A table of band gap on the k-point mesh, formation energy and maximum atomic spin moment for crystals that contain cobalt

Calculations with PBE+U in VASP supply the band gap on the k-point mesh, formation energy and maximum atomic spin moment of 7 crystals that contain cobalt, which the following table sets side by side. Gaps under 0.1 eV are given as zero.

| crystal | gap on the k-point mesh (eV) | formation energy (eV/atom) | max. spin moment of an atom (μB) |
|---|---|---|---|
| ZrNb2CoO8 (P2) | 2.5 | −2.97 | 2.7 |
| CaCoBO4 (Ccc2) | 1.4 | −2.52 | 2.9 |
| Li2CoS2O8 (P2_1/c) | 3.2 | −2.06 | 2.8 |
| KCoAsO4 (R-3) | 2.2 | −1.82 | 2.7 |
| YFe4Co3O12 (Im-3) | 0.4 | −1.77 | 4.3 |
| Gd4Co4Ge7 (I4/mmm) | 0.0 | −0.53 | 6.9 |
| Gd3Co11Si4 (P6/mmm) | 0.0 | −0.44 | 7.0 |

Crystals with a larger maximum atomic spin moment mostly have a smaller band gap on the k-point mesh. With a maximum atomic spin moment of 2.8 μB, Li2CoS2O8 outranks KCoAsO4 at 2.7 μB. Its band gap on the k-point mesh, however, comes out larger: 3.2 eV for Li2CoS2O8 against 2.2 eV for KCoAsO4.